The table gives calculated values for 9 crystals of three elements. It shows the density, longitudinal speed of sound and mean nearest-neighbour distance. We used SOGGA in VASP for all of them.

| crystal | structure | density (g/cm³) | longitudinal speed of sound (km/s) | mean nearest-neighbour distance (Å) |
|---|---|---|---|---|
| YAl3O6 | R3 | 4.6 | 8.61 | 1.904 |
| Y3AlO6 | R3 | 5.2 | 6.89 | 2.027 |
| LaScO3 | P-6m2 | 4.2 | 6.30 | 2.206 |
| Ga6As5N | P31m | 5.6 | 5.08 | 2.230 |
| AgSi2P3 | Cm | 3.8 | 6.34 | 2.254 |
| Hg2SeS | Cm | 7.9 | 3.08 | 2.568 |
| InAgSe2 | I-42d | 5.9 | 3.57 | 2.596 |
| CaCuBi | Pnma | 7.6 | 3.64 | 2.833 |
| CaCuBi | half-Heusler | 7.4 | 3.74 | 2.840 |

YAl3O6 has the highest longitudinal speed of sound in the table, at 8.61 km/s. Hg2SeS has the lowest longitudinal speed of sound, at 3.08 km/s. The density and the longitudinal speed of sound tend to move in opposite directions. A crystal with a higher density usually has a lower longitudinal speed of sound.

An exception is YAl3O6. Its density is higher than that of AgSi2P3, at 4.6 g/cm³ against 3.8 g/cm³. Its longitudinal speed of sound is higher, though, at 8.61 km/s against 6.34 km/s. We split the table into two groups. The 3 crystals that contain oxygen have a mean longitudinal speed of sound of 7.27 km/s. The others average 4.24 km/s.